Here are 15 films that contain lithium. For each one we give the electron affinity, surface energy, minimum direct gap and ionisation energy, calculated with PBE in SIESTA 5.4.2.

| crystal | crystal structure | film | electron affinity (eV) | surface energy (J/m²) | minimum direct gap (eV) | ionisation energy (eV) |
|---|---|---|---|---|---|---|
| LiO2(001) | Pnnm | 5.3 Å | 4.2 | 0.32 | 0.35 | 4.578 |
| Na3Li3Bi2(11-20) | P-6m2 | 10.4 Å | 2.7 | 0.34 | 0.45 | 3.144 |
| Li2CdSiGe2(11-20) | R3m | 4.3 Å | 3.2 | 0.45 | 0.53 | 3.725 |
| Li3LaSbP(11-20) | P3m1 | 8.9 Å | 2.8 | 0.75 | 0.83 | 3.570 |
| CaLiAs(10-10) | P-62m | 18.6 Å | 1.3 | 1.01 | 1.09 | 2.412 |
| Li2PdO2(010) | Immm | 7.6 Å | 3.3 | 0.74 | 1.13 | 4.078 |
| Li3Sb(0001) | P6_3/mmc | 16.7 Å | 2.1 | 0.41 | 1.66 | 2.804 |
| LiBeAs(100) | P4/nmm | 7.5 Å | 2.8 | 0.76 | 1.73 | 4.108 |
| Li2TaNbO6(11-20) | R-3 | 7.8 Å | 4.2 | 1.19 | 2.65 | 6.811 |
| Li2AlGaO4(010) | C2/m | 5.8 Å | 3.2 | 1.73 | 2.85 | 6.031 |
| LiAg3Br4(010) | C2/m | 4.1 Å | 3.3 | 0.22 | 2.87 | 6.127 |
| LiH(110) | rock salt | 18.3 Å | 1.2 | 0.81 | 2.96 | 4.169 |
| LiSiNO(100) | Pca2_1 | 7.9 Å | 2.5 | 1.66 | 3.54 | 5.980 |
| LiNbO3(10-11) | R-3 | 8.7 Å | 3.5 | 0.77 | 3.68 | 7.118 |
| LiTaO3(11-20) | R3c | 5.2 Å | 2.3 | 1.06 | 3.81 | 6.141 |

The largest minimum direct gap belongs to LiTaO3(11-20) (3.81 eV). The smallest minimum direct gap belongs to LiO2(001) (0.35 eV). Compare the minimum direct gap with the ionisation energy. On the whole, a larger minimum direct gap comes with a higher ionisation energy. Take Li3Sb(0001) and LiO2(001). The minimum direct gap of Li3Sb(0001) is larger, 1.66 eV against 0.35 eV. But its ionisation energy is lower, 2.804 eV against 4.578 eV.